This table gives calculated maximum atomic spin moment, mean nearest-neighbour distance and degree of spin polarisation near the Fermi level for 7 crystals of space group C2/m. The method is LDA, and the calculations were done in SIESTA.

```
crystal    max. spin moment of an atom (μB)  mean nearest-neighbour distance (Å)  degree of spin polarisation (%)
Co3Se4                                  0.2                                2.353                            10.40
VPt2S6                                  1.1                                2.359                            76.78
Sr2RuSnO6                               1.3                                2.077                            94.32
VPt2Se6                                 1.4                                2.497                            72.61
Co5Cu                                   1.5                                2.398                            56.86
VPt2Te6                                 1.7                                2.684                            55.38
V3Te4                                   1.7                                2.646                            10.52
```

Crystals with a larger mean nearest-neighbour distance tend to have a larger maximum atomic spin moment as well. Compare Co3Se4 with Sr2RuSnO6. With 2.353 Å against 2.077 Å, Co3Se4 has the larger mean nearest-neighbour distance. Its maximum atomic spin moment, however, is smaller, at 0.2 μB against 1.3 μB. The mean nearest-neighbour distance ranges from 2.077 Å for Sr2RuSnO6 to 2.684 Å for VPt2Te6.